The maximum atomic spin moment and volume per atom of crystals of three elements

Below are calculated values for 7 crystals of three elements. The table gives the maximum atomic spin moment and volume per atom, computed with optB88-vdW in SIESTA.

```
crystal  structure  max. spin moment of an atom (μB)  volume per atom (Å³)
RbNiCl3   P6_3/mmc                             1.431                24.155
VMoSe4       P-6m2                             1.045                21.200
VMoS4        P-6m2                             0.772                18.030
TiCo2Sn    Heusler                             1.012                14.096
Zr5VN6        C2/m                             1.728                11.812
TiTaO4        Cmmm                             0.447                11.343
MnCo2Ni     P4/mmm                             2.341                10.782
```

RbNiCl3 has the largest volume per atom in the table, 24.155 Å³. MnCo2Ni has the smallest, 10.782 Å³. In this table, the maximum atomic spin moment and the volume per atom show no clear relation.